### A look at distance to the site's neighbours and change in volume per atom in point defects in crystals that contain arsenic

Here are 8 point defects in crystals that contain arsenic, each with its distance to the site's neighbours and change in volume per atom. The numbers come from calculations with PBE, run in the unnamed plane-wave code.

| crystal | crystal structure | defect | mean distance to neighbours (Å) | change in volume (%) |
|---|---|---|---|---|
| Ga5As4P | R3m | Fe-doped, cell of 30 atoms | 2.3740 | −0.62 |
| Cd3As2 | P4_2/nmc | Si-doped, cell of 40 atoms | 2.5941 | −0.54 |
| In5As2P3 | Cm | 25% Si | 2.6078 | −0.46 |
| InAs | zinc blende | Cd-doped, cell of 32 atoms | 2.6627 | −0.23 |
| Ta2AsP | Imm2 | 5.56% Hf | 2.6221 | 0.67 |
| AlAs | zinc blende | In-doped, cell of 54 atoms | 2.6233 | 0.83 |
| AlIn5As6 | Cm | 4.17% Sn | 2.7569 | 1.11 |
| GaInAs2 | Amm2 | Hg-doped, cell of 32 atoms | 2.6440 | 1.26 |

The distance to the site's neighbours and the change in volume per atom mostly move together. A larger distance to the site's neighbours usually comes with a larger change in volume per atom. The tendency does not hold for Cd-doped InAs and In-doped AlAs. Of the two, Cd-doped InAs has the larger distance to the site's neighbours, at 2.6627 Å compared with 2.6233 Å. But its change in volume per atom of −0.23 % is smaller than the 0.83 % of In-doped AlAs. The distance to the site's neighbours is largest for AlIn5As6 with 4.17% Sn (2.7569 Å) and smallest for Fe-doped Ga5As4P (2.3740 Å). Among the crystals, 3 contain phosphorus. Their mean distance to the site's neighbours is 2.5346 Å, compared with 2.6562 Å for the others. By distance to the site's neighbours, In5As2P3 with 25% Si and Ta2AsP with 5.56% Hf are close to twins, at 2.6078 Å and 2.6221 Å. By change in volume per atom, they are clearly apart, at −0.46 % and 0.67 %.